**Computed ionisation energy and minimum direct gap for films with (11-20) faces**

Listed below are the ionisation energy and minimum direct gap of 15 films with (11-20) faces, as calculated in GPAW with PBE+D3(BJ). The calculations were performed on crystal structures that had first been relaxed with PBEsol.

| crystal | crystal structure | film | ionisation energy (eV) | minimum direct gap (eV) |
|---|---|---|---|---|
| AlGaO3(11-20) | R3c | 4.9 Å | 6.8 | 2.084 |
| MgZn2CdS4(11-20) | P3m1 | 7.8 Å | 6.2 | 2.511 |
| MgZnSe2(11-20) | R3m | 4.1 Å | 6.1 | 2.974 |
| Cd2SeS(11-20) | R3m | 6.3 Å | 5.7 | 1.710 |
| GaAlP2(11-20) | P3m1 | 7.7 Å | 5.6 | 1.935 |
| ZnHgSe2(11-20) | P3m1 | 8.3 Å | 5.6 | 1.311 |
| CdTe(11-20) | wurtzite | 13.8 Å | 5.3 | 1.422 |
| Ga2PN(11-20) | P3m1 | 7.0 Å | 5.3 | 1.162 |
| GaAlAs2(11-20) | R3m | 6.0 Å | 5.2 | 0.419 |
| In3As2P(11-20) | P3m1 | 4.2 Å | 5.1 | 1.938 |
| AlGa2BAs4(11-20) | P3m1 | 5.8 Å | 5.0 | 0.330 |
| Al2PN(11-20) | R3m | 8.6 Å | 5.0 | 0.976 |
| GeSn(11-20) | wurtzite | 6.5 Å, H-capped | 5.0 | 1.747 |
| NaBiS2(11-20) | R-3m | 6.0 Å | 4.5 | 0.519 |
| SrCaO2(11-20) | P-6m2 | 5.1 Å | 2.4 | 0.796 |

- The ionisation energy ranges from 2.4 eV for SrCaO2(11-20) to 6.8 eV for AlGaO3(11-20).
- On the whole, the minimum direct gap is larger where the ionisation energy is higher.
- The tendency does not hold for ZnHgSe2(11-20) and In3As2P(11-20). The ionisation energy is 5.6 eV for ZnHgSe2(11-20) and 5.1 eV for In3As2P(11-20), but the minimum direct gap of ZnHgSe2(11-20), 1.311 eV, is smaller than the 1.938 eV of In3As2P(11-20).
- In ionisation energy, GaAlAs2(11-20) and In3As2P(11-20) are almost equal, at 5.2 eV and 5.1 eV. In minimum direct gap, by contrast, they differ distinctly, at 0.419 eV and 1.938 eV.